**Table of work function, surface energy, band gap and mean nearest-neighbour distance for films with (111) faces**

Listed here are 16 films with (111) faces and their work function, surface energy, band gap and mean nearest-neighbour distance, each value calculated by VASP 6.6.1 with r2SCAN.

```
crystal	crystal structure	film	work function (eV)	surface energy (J/m²)	band gap (eV)	mean nearest-neighbour distance (Å)
Ba(111)	fcc	14.3 Å	2.327	0.32	0.00	4.4671
Th3Na(111)	Cu3Au type	11.4 Å	3.395	0.83	0.00	3.4161
Th3Y(111)	Cu3Au type	8.6 Å	3.679	1.05	0.00	3.4942
YSn3(111)	Cu3Au type	13.4 Å	3.973	0.44	0.00	3.1423
Al3Cu(111)	Cu3Au type	6.7 Å	4.136	0.81	0.00	2.6846
Al(111)	fcc	11.7 Å	4.159	0.94	0.00	2.8210
Ga2Au(111)	antifluorite	7.0 Å	4.252	0.73	0.00	2.6128
MgAg3(111)	Cu3Au type	7.1 Å	4.256	0.93	0.00	2.9057
TiAl3(111)	Cu3Au type	11.4 Å	4.479	1.09	0.00	2.7314
Pd3Sn(111)	Cu3Au type	11.5 Å	4.702	1.27	0.00	2.8037
Ni3Sn(111)	Cu3Au type	8.5 Å	4.720	1.55	0.00	2.5294
AgAu3(111)	Cu3Au type	9.4 Å	4.931	0.89	0.00	2.8942
Cu3Pt(111)	Cu3Au type	8.5 Å	4.971	1.61	0.00	2.5744
CuAu3(111)	Cu3Au type	6.9 Å	5.139	0.97	0.00	2.7708
FeCo3(111)	Cu3Au type	8.0 Å	5.163	2.49	0.00	2.4677
HgPt3(111)	Cu3Au type	11.6 Å	5.221	1.13	0.00	2.8114
```

Of all entries, FeCo3(111) has the highest surface energy, 2.49 J/m², and Ba(111) the lowest surface energy, 0.32 J/m². A larger work function generally goes with a higher surface energy here, though not in every case. Ga2Au(111) and Th3Y(111) go against this: Ga2Au(111) has the larger work function (4.252 eV against 3.679 eV) but the lower surface energy (0.73 J/m² against 1.05 J/m²).